### Films with (11-20) faces: band gap and surface energy

For 9 films with (11-20) faces, the band gap and surface energy were calculated with PBEsol, using VASP 6.6.1. The results are given in the following table.

\begin{tabular}{lrrrr}
\hline
crystal & crystal structure & film & band gap (eV) & surface energy (J/m²) \\
\hline
TiNbN2(11-20) & P-6m2 & 7.3 Å & 0.0 & 2.87 \\
Zr2InC(11-20) & P6\_3/mmc & 5.0 Å & 0.0 & 2.14 \\
GaIn2Te2Se(11-20) & P3m1 & 6.3 Å & 0.0 & 0.38 \\
CdPb(11-20) & WC type & 6.8 Å & 0.0 & 0.32 \\
BaSrNF(11-20) & R3m & 3.8 Å & 0.6 & 0.53 \\
AlGa4As3P2(11-20) & R3m & 7.9 Å & 1.0 & 0.75 \\
MgZn2O3(11-20) & P3m1 & 9.7 Å & 1.6 & 1.17 \\
Y2SO2(11-20) & P-3m1 & 5.6 Å & 2.1 & 1.34 \\
KSbO3(11-20) & R-3 & 5.4 Å & 2.5 & 0.69 \\
\hline
\end{tabular}

Separating the 3 crystals that contain oxygen from the others gave a mean band gap of 2.1 eV for the former and 0.3 eV for the latter. Within this set of crystals, the band gap and the surface energy showed no clear connection.